Calculated with LDA in VASP 6.6.1, the lattice parameter a and density of 20 crystals with the diamond structure are collected in the table below.

```json
[
  {"crystal": "K", "a (Å)": 9.158, "density (g/cm³)": 0.68},
  {"crystal": "Ba", "a (Å)": 7.419, "density (g/cm³)": 4.47},
  {"crystal": "Lu", "a (Å)": 6.969, "density (g/cm³)": 6.87},
  {"crystal": "Sb", "a (Å)": 6.832, "density (g/cm³)": 5.07},
  {"crystal": "Br", "a (Å)": 6.728, "density (g/cm³)": 3.49},
  {"crystal": "S", "a (Å)": 5.636, "density (g/cm³)": 2.38},
  {"crystal": "Mo", "a (Å)": 5.581, "density (g/cm³)": 7.33},
  {"crystal": "Re", "a (Å)": 5.547, "density (g/cm³)": 14.49},
  {"crystal": "Ir", "a (Å)": 5.479, "density (g/cm³)": 15.53},
  {"crystal": "Tc", "a (Å)": 5.438, "density (g/cm³)": 8.01},
  {"crystal": "Si", "a (Å)": 5.403, "density (g/cm³)": 2.37},
  {"crystal": "Rh", "a (Å)": 5.393, "density (g/cm³)": 8.72},
  {"crystal": "Ru", "a (Å)": 5.364, "density (g/cm³)": 8.70},
  {"crystal": "P", "a (Å)": 5.337, "density (g/cm³)": 2.71},
  {"crystal": "Be", "a (Å)": 4.828, "density (g/cm³)": 1.06},
  {"crystal": "Co", "a (Å)": 4.777, "density (g/cm³)": 7.18},
  {"crystal": "Fe", "a (Å)": 4.747, "density (g/cm³)": 6.94},
  {"crystal": "O", "a (Å)": 4.289, "density (g/cm³)": 2.69},
  {"crystal": "B", "a (Å)": 4.004, "density (g/cm³)": 2.23},
  {"crystal": "C", "a (Å)": 3.534, "density (g/cm³)": 3.61}
]
```

Lattice parameter a ranges from 3.534 Å for C up to 9.158 Å for K. Density and lattice parameter a do not appear to be related in any clear way here.